## Table of crystals of space group Pm-3n with density and volume per atom

We calculated the density and volume per atom of 7 crystals of space group Pm-3n. The method was RPBE. The calculations ran in VASP. Unlike the other values, the mean atomic mass is fixed by the formula.

```
crystal  density (g/cm³)  volume per atom (Å³)  mean atomic mass (u)
Cu                  8.24                  12.8                    64
Ge                  5.90                  20.4                    73
Te                  7.07                  30.0                   128
Cs                  1.67                 132.4                   133
Ba                  3.25                  70.2                   137
W                  18.38                  16.6                   184
Re                 20.18                  15.3                   186
```

The density and the volume per atom tend to move in opposite directions. There may be exceptions. An exception is Te. Its density of 7.07 g/cm³ is higher than the 5.90 g/cm³ of Ge. Its volume per atom of 30.0 Å³ is larger than the 20.4 Å³ of Ge. Why is Te denser than Ge, although its volume per atom is larger? Density equals mean atomic mass divided by volume per atom. The mean atomic mass of Te is 128 u, against 73 u for Ge. That difference accounts for the higher density. The volume per atom ranges from 12.8 Å³ for Cu to 132.4 Å³ for Cs.